### Distance to the site's neighbours and change in volume per atom of point defects in crystals that contain nitrogen

This record gives calculated distance to the site's neighbours and change in volume per atom for 11 point defects in crystals that contain nitrogen. The calculations were run in tblite 0.8.0 with GFN1-xTB.

\begin{tabular}{lrrrr}
\hline
crystal & crystal structure & defect & mean distance to neighbours (Å) & change in volume (\%) \\
\hline
Ti2N & I4\_1/amd & F-doped, cell of 30 atoms & 2.1999 & 1.15 \\
B2AsN & C2/m & 25\% O, +3\% biaxial strain in the (010) plane & 1.5850 & 0.87 \\
TiN & I4/mmm & 6.25\% C, −0.75\% biaxial strain in the (001) plane & 2.0893 & 0.39 \\
Ti6CN5 & P2/m & 10\% P & 2.3270 & 5.49 \\
Si3N4 & I-43d & O-doped, cell of 28 atoms & 1.8779 & 1.37 \\
Ti4C3N & Pm-3m & V-doped, cell of 32 atoms & 2.1746 & -2.28 \\
BN & zinc blende & P-doped, cell of 54 atoms & 1.7861 & 3.63 \\
Ti2CN & I4\_1/amd & 25\% B & 2.1485 & 1.41 \\
VN & NiAs type & 12.5\% O & 2.0332 & 1.35 \\
B3PN2 & P3m1 & Ge-doped, cell of 24 atoms & 1.9673 & 1.61 \\
Al2Ga4As5N & Pm & Ge-doped, cell of 24 atoms & 2.4402 & 0.07 \\
\hline
\end{tabular}

Sorting the entries by distance to the site's neighbours did not bring any order into the change in volume per atom. The distance to the site's neighbours of V-doped Ti4C3N (2.1746 Å) was close to that of Ti2CN with 25% B (2.1485 Å), while the change in volume per atom differed markedly, at -2.28 % and 1.41 %.